# The calculated band gap and lattice parameter c of a set of crystals of space group Pmc2_1 that contain phosphorus

What follows is a set of 7 crystals of space group Pmc2_1 that contain phosphorus, with the band gap and lattice parameter c of each worked out by calculation with PBEsol in Quantum ESPRESSO.

| crystal | band gap (eV) | c (Å) |
|---|---|---|
| Mn2AsP | 0.00 | 5.27 |
| GaAlP2 | 1.32 | 6.33 |
| GaBPN | 0.28 | 5.12 |
| GaInSbP | 0.27 | 6.89 |
| InBPN | 0.00 | 5.19 |
| AlInP2 | 1.41 | 6.57 |
| AlBPN | 0.66 | 5.00 |

- Where only one element changes, going down a group of the periodic table, the band gap drops each time (AlBPN 0.66 eV, GaBPN 0.28 eV, InBPN 0.00 eV).
- Knowing the lattice parameter c of a crystal in this table tells one little about its band gap.
- Those 3 crystals that contain aluminium come out at 1.13 eV for the mean band gap, and the remaining crystals at 0.14 eV.